Computed mean nearest-neighbour distance and surface energy across films that contain oxygen

Using rigid-ion Morse in LAMMPS, the mean nearest-neighbour distance and surface energy were calculated for 12 films that contain oxygen, and the results are tabulated below.

```json
[
  {"crystal": "BaO(001)", "crystal structure": "rock salt", "film": "8.4 Å", "mean nearest-neighbour distance (Å)": 2.7506, "surface energy (J/m²)": 0.6},
  {"crystal": "TiGeO4(010)", "crystal structure": "Cmmm", "film": "16.1 Å", "mean nearest-neighbour distance (Å)": 1.8767, "surface energy (J/m²)": 1.7},
  {"crystal": "CaSnO3(0001)", "crystal structure": "R-3", "film": "15.2 Å", "mean nearest-neighbour distance (Å)": 2.0838, "surface energy (J/m²)": 1.0},
  {"crystal": "MgSiO3(100)", "crystal structure": "C2/m", "film": "6.2 Å", "mean nearest-neighbour distance (Å)": 1.7079, "surface energy (J/m²)": 0.9},
  {"crystal": "ZrSiO4(100)", "crystal structure": "I-4m2", "film": "3.8 Å", "mean nearest-neighbour distance (Å)": 1.7599, "surface energy (J/m²)": 1.6},
  {"crystal": "ZrTiO4(110)", "crystal structure": "Pmc2_1", "film": "10.8 Å", "mean nearest-neighbour distance (Å)": 1.8958, "surface energy (J/m²)": 0.8},
  {"crystal": "TiO2(001)", "crystal structure": "rutile", "film": "7.4 Å", "mean nearest-neighbour distance (Å)": 1.8482, "surface energy (J/m²)": 2.3},
  {"crystal": "MgGeO3(001)", "crystal structure": "C2/c", "film": "7.7 Å", "mean nearest-neighbour distance (Å)": 1.7566, "surface energy (J/m²)": 1.7},
  {"crystal": "Al2O3(0001)", "crystal structure": "R-3c", "film": "12.9 Å", "mean nearest-neighbour distance (Å)": 1.7711, "surface energy (J/m²)": 2.7},
  {"crystal": "Li2O(010)", "crystal structure": "Pnma", "film": "6.2 Å", "mean nearest-neighbour distance (Å)": 1.9434, "surface energy (J/m²)": 0.9},
  {"crystal": "ZrO2(001)", "crystal structure": "rutile", "film": "6.5 Å", "mean nearest-neighbour distance (Å)": 2.0268, "surface energy (J/m²)": 2.9},
  {"crystal": "SiO2(110)", "crystal structure": "C222_1", "film": "4.4 Å", "mean nearest-neighbour distance (Å)": 1.5885, "surface energy (J/m²)": 1.3}
]
```

Sorting by mean nearest-neighbour distance does not bring the surface energy into any clear order. A similar mean nearest-neighbour distance does not mean a similar surface energy. For MgGeO3(001) and Al2O3(0001) the mean nearest-neighbour distance is 1.7566 Å and 1.7711 Å, but the surface energy is 1.7 J/m² and 2.7 J/m².